Films with (001) faces: mean nearest-neighbour distance and surface energy

Data: mean nearest-neighbour distance and surface energy of 16 films with (001) faces, each value calculated in LAMMPS with MEAM.

| crystal | crystal structure | film | mean nearest-neighbour distance (Å) | surface energy (J/m²) |
|---|---|---|---|---|
| Zr(001) | fcc | 6.7 Å | 3.145 | 2.589 |
| Li(001) | fcc | 15.1 Å | 3.083 | 0.406 |
| MgAl(001) | Fd-3m | 6.4 Å | 2.907 | 0.717 |
| Ag(001) | fcc | 10.1 Å | 2.840 | 0.969 |
| W(001) | bcc | 4.7 Å | 2.711 | 3.939 |
| VPt2(001) | Immm | 4.2 Å | 2.659 | 2.923 |
| Ti2Pd3(001) | Cmcm | 9.1 Å | 2.657 | 2.051 |
| AlPd8(001) | I4/mmm | 3.9 Å | 2.617 | 1.726 |
| CoPd(001) | Fd-3m | 7.5 Å | 2.549 | 1.986 |
| Fe2Ni(001) | I4/mmm | 11.1 Å | 2.518 | 2.469 |
| Fe(001) | bcc | 8.5 Å | 2.471 | 2.507 |
| AlPt(001) | P2_13 | 7.3 Å | 2.465 | 1.262 |
| Ni4W(001) | I4/m | 7.1 Å | 2.461 | 2.069 |
| FeCo(001) | Imma | 11.9 Å | 2.432 | 2.455 |
| Co(001) | fcc | 6.9 Å | 2.411 | 2.096 |
| NbC(001) | rock salt | 13.5 Å | 2.234 | 2.463 |

The highest surface energy belongs to W(001) (3.939 J/m²), the lowest surface energy to Li(001) (0.406 J/m²). Between the mean nearest-neighbour distance and the surface energy there is no clear relation in this data.